## Calculated lattice parameter a and density for crystals of space group Pmmm that contain phosphorus

This table gives calculated values of the lattice parameter a and density for 9 crystals of space group Pmmm that contain phosphorus. All calculations were carried out with SevenNet-0 in SevenNet.

```
crystal      a (Å)  density (g/cm³)
Na3Ag3P2    4.8305            3.801
K3Ag3P2     4.3768            2.886
Ag3Hg3P2    4.1653            7.667
LiLaSnP2    4.0832            4.974
LiLaGeP2    4.0819            4.686
LiLaPbP2    4.0661            6.057
Ti2Pb2P3F3  3.9712            6.228
AlGaPt10P2  3.9478           16.235
Nb4P3C      3.3862            6.533
```

The largest lattice parameter a here is that of Na3Ag3P2, 4.8305 Å, and the smallest is found for Nb4P3C, 3.3862 Å. Crystals with a larger lattice parameter a tend to have a lower density, although the trend is not perfect.

The trend does not hold everywhere. Compare Ag3Hg3P2 and LiLaPbP2, with a lattice parameter a of 4.1653 Å and 4.0661 Å respectively. Although Ag3Hg3P2 has the larger lattice parameter a, its density of 7.667 g/cm³ is higher than the 6.057 g/cm³ found for LiLaPbP2. The lattice parameter a does not change in one direction along the series LiLaGeP2 4.0819 Å, LiLaSnP2 4.0832 Å, LiLaPbP2 4.0661 Å, even though only one element is replaced down its group. Averaged over the 3 crystals that contain silver, the lattice parameter a is 4.4575 Å. The remaining crystals average 3.9227 Å. Compare Ti2Pb2P3F3 and AlGaPt10P2. Their lattice parameters a are close, 3.9712 Å and 3.9478 Å, yet their densities are not: 6.228 g/cm³ for Ti2Pb2P3F3 against 16.235 g/cm³ for AlGaPt10P2. Whether all of these crystals can be made is not something this type of calculation can answer, and some exist only on paper.